How crystals that contain aluminium compare in basal-plane phonon-limited electron mobility at 300 K, mean nearest-neighbour distance and density

Calculations with r2SCAN in VASP supply the basal-plane phonon-limited electron mobility at 300 K, mean nearest-neighbour distance and density of 10 crystals that contain aluminium, which the following table sets side by side. Mobilities combine HSE06 bands (VASP) with GGA electron–phonon couplings (Quantum ESPRESSO).

\begin{tabular}{lrrr}
\hline
crystal & basal-plane phonon-limited electron mobility at 300 K (cm²/(V s)) & mean nearest-neighbour distance (Å) & density (g/cm³) \\
\hline
Al2CS (I-42d) & 555 & 2.059 & 2.7 \\
AlGaBP3 (P3m1) & 142 & 2.165 & 3.2 \\
AlGa2InP4 (P-42m) & 363 & 2.395 & 3.9 \\
AlGa2As3 (I-4m2) & 5043 & 2.455 & 4.7 \\
CaAl2C2 (P-3m1) & 270 & 2.182 & 3.0 \\
Al2SbP (R3m) & 1017 & 2.452 & 3.5 \\
AlGeP (P3m1) & 300 & 2.377 & 3.4 \\
AlP (P4\_2/mnm) & 417 & 2.352 & 2.2 \\
Al2CO (P-4m2) & 318 & 1.924 & 3.1 \\
AlIn2As3 (P3m1) & 6717 & 2.544 & 5.0 \\
\hline
\end{tabular}

Crystals with a larger mean nearest-neighbour distance mostly have a higher basal-plane phonon-limited electron mobility at 300 K as well. The trend does not hold for AlGeP and Al2CS. The mean nearest-neighbour distance of AlGeP (2.377 Å) exceeds that of Al2CS (2.059 Å), while the basal-plane phonon-limited electron mobility at 300 K of AlGeP (300 cm²/(V s)) is lower than the 555 cm²/(V s) of Al2CS.

The basal-plane phonon-limited electron mobility at 300 K ranges from 142 cm²/(V s) for AlGaBP3 up to 6717 cm²/(V s) for AlIn2As3. On average, the basal-plane phonon-limited electron mobility at 300 K comes to 448 cm²/(V s) for the 5 crystals that contain phosphorus and to 2581 cm²/(V s) for the rest.